# Results for point defects in crystals that contain silicon: maximum shift of a host atom and outward shift of the neighbours

Using SIESTA 5.4.2 with WC, I calculated the maximum shift of a host atom and outward shift of the neighbours of 6 point defects in crystals that contain silicon, as listed below.

```
crystal  crystal structure                                      defect  max. shift of a host atom (Å)  mean outward shift of neighbours (Å)
SiSn3O8               Cmmm  O vacancy (next to 3 Sn), cell of 23 atoms                          0.241                                -0.119
TiSiO4               F-43m                 O vacancy, cell of 23 atoms                          0.326                                -0.244
Si3N4               P6_3/m   N vacancy (site 2 of 2), cell of 27 atoms                          0.239                                -0.119
Si                     R-3  Si vacancy (site 1 of 2), cell of 31 atoms                          1.146                                -0.403
NiSi2             fluorite                Si vacancy, cell of 23 atoms                          0.067                                 0.049
Zn2SiO4              I-42d                Zn vacancy, cell of 27 atoms                          0.148                                 0.049
```

The Si vacancy in Si had the largest maximum shift of a host atom in the table (1.146 Å), and the Si vacancy in NiSi2 had the smallest maximum shift of a host atom (0.067 Å). There was a general tendency for a larger maximum shift of a host atom to go with a smaller outward shift of the neighbours.